Calculated change in volume per atom and distance to the site's neighbours for point defects in crystals that contain mercury

Listed here are 13 point defects in crystals that contain mercury with their change in volume per atom and distance to the site's neighbours. These are calculated values, obtained with PBEsol in VASP 6.6.1, not measurements.

| crystal | crystal structure | defect | change in volume (%) | mean distance to neighbours (Å) |
|---|---|---|---|---|
| HgZnTe2 | P3m1 | Cl-doped, cell of 36 atoms | 1.79 | 3.093 |
| Mg2Cd2HgTe5 | R3m | 16.7% Sb | 1.78 | 3.020 |
| CdHgTeSe | P3m1 | 11.1% Cl | 1.44 | 2.950 |
| HgPd | P4/mmm | 10% Au | 1.09 | 2.923 |
| Cd3Hg3Te4Se2 | P3m1 | In-doped, cell of 36 atoms | 0.81 | 2.785 |
| HgS | zinc blende | 12.5% Pb | 3.95 | 2.757 |
| Cu2HgGeS4 | I-42m | 25% Cd | 6.79 | 2.523 |
| ZnHgTeS | P3m1 | Ag-doped, cell of 32 atoms | −1.14 | 2.495 |
| CdHg3Se4 | P-42m | Ga-doped, −0.5% biaxial strain in the (001) plane, cell of 32 atoms | −0.40 | 2.460 |
| Hg3Te2Br2 | I2_13 | S-doped, cell of 28 atoms | −1.25 | 2.435 |
| ZnHgS2 | P3m1 | Ag-doped, cell of 32 atoms | −1.14 | 2.428 |
| Ga2HgS4 | I-4 | 25% Si, +1% biaxial strain in the (001) plane | −0.20 | 2.145 |
| MgZn2HgS4 | P3m1 | 6.25% N | −3.32 | 2.028 |

The distance to the site's neighbours and the change in volume per atom tend to go together here. Where the distance to the site's neighbours is larger, the change in volume per atom is mostly larger as well. One exception is CdHgTeSe with 11.1% Cl. Its distance to the site's neighbours is larger than that of Cu2HgGeS4 with 25% Cd (2.950 Å against 2.523 Å), yet its change in volume per atom is smaller (1.44 % against 6.79 %).